### The minimum direct gaps of crystals of space group P4/mmm

The following table presents calculated values of the minimum direct gaps for 7 crystals of space group P4/mmm. The calculations were performed in GPAW 26.7.0 with HSE06@PBE. Structural relaxation had been carried out beforehand with PBEsol, and the resulting structures were used without further change. Whereas the other quantities were calculated, the mean atomic mass is fixed by the chemical formula.

```
crystal     minimum direct gap (eV)  mean atomic mass (u)
RbN3                          4.963                  31.9
Mg2SO                         4.621                  24.2
Ca2TaAlO6                     4.208                  38.4
Sr2TaAlO6                     3.593                  47.9
Ba3HfSn2O9                    3.533                  64.8
Ba2TaAlO6                     3.160                  57.9
ZrPbSeO2                      1.464                  81.9
```

The largest minimum direct gap in the table belongs to RbN3, at 4.963 eV, while the smallest is that of ZrPbSeO2, at 1.464 eV. On the whole, the minimum direct gap is smaller where the mean atomic mass is higher. The tendency does not hold for RbN3 and Mg2SO. The mean atomic mass is 31.9 u for RbN3 and 24.2 u for Mg2SO, but the minimum direct gap of RbN3, 4.963 eV, is larger than the 4.621 eV of Mg2SO. Replacing one element by the next member of its group, as in Ca2TaAlO6 4.208 eV, Sr2TaAlO6 3.593 eV, Ba2TaAlO6 3.160 eV, lowers the minimum direct gap at each step. The present calculations say nothing about whether each crystal can be synthesised, and certain of them exist only on paper.